Calculated elastic constant C44, elastic constant C11 and volume per atom of crystals that contain indium

The calculations cover 7 crystals that contain indium. They were run with PET-MAD-S 1.6 in UPET. The table collects the resulting elastic constant C44, elastic constant C11 and volume per atom.

```
crystal      structure  C44 (GPa)  C11 (GPa)  volume per atom (Å³)
Al3In3Sb4P2       P3m1         22      90.78                  29.0
In5As2P2N          R3m         26     107.98                  24.5
In4Se3S3           R32         17     112.56                  24.0
Ga5InP6           P3m1         40     142.68                  21.1
ZnIn         CsCl type          4      53.09                  20.2
In2SnF6          Fm-3m          8      36.20                  18.0
ScGa6InN8        P-42m        124     242.55                  12.2
```

The range of the elastic constant C11 runs from 36.20 GPa for In2SnF6 to 242.55 GPa for ScGa6InN8. The elastic constant C44 and the elastic constant C11 tend to go together. A higher elastic constant C44 mostly comes with a higher elastic constant C11. Al3In3Sb4P2 and In4Se3S3 do not fit the tendency. Al3In3Sb4P2 has a higher elastic constant C44 (22 GPa, against 17 GPa for In4Se3S3). Its elastic constant C11 is lower all the same (90.78 GPa, against 112.56 GPa).